# Band gap and effective hole mass of crystals of 5 elements

The band gap and effective hole mass of 11 crystals of 5 elements follow. They were calculated with CP2K, using LDA. A relaxation with PBEsol preceded these calculations.

```
crystal        structure  band gap (eV)  hole mass (mₑ)
Al2Ga4SbAs4P          C2          0.493             0.1
NaLaZnCd3P4           Pm          0.567             0.2
NaLaZn3CdP4           Pm          0.389             0.3
Y2Sc4GaInN8         Fmm2          0.585             0.4
Hg6Pb2Te6SeS         R3m          0.306             0.5
Sc2AlGaInN5         C2/m          0.858             0.7
ScAlGa2In2N6          Cm          1.349             1.1
LaScInBiO6            Pm          1.857             2.0
LaYScBiO6             Pm          1.810             2.2
LaScAlBiO6            Pm          1.787             2.5
LaScAl4Bi2O12      P-42m          2.327             2.5
```

The band gap ranges from 0.306 eV for Hg6Pb2Te6SeS to 2.327 eV for LaScAl4Bi2O12. As a rule, the effective hole mass is larger where the band gap is larger. The rule is not strict. Not every pair fits. For NaLaZnCd3P4 the band gap is 0.567 eV and the effective hole mass is 0.2 mₑ. For Hg6Pb2Te6SeS they are 0.306 eV and 0.5 mₑ. The effective hole mass of NaLaZnCd3P4 is smaller, although its band gap is larger. Split the table. The 4 crystals that contain bismuth average 1.945 eV in band gap. The others average 0.650 eV.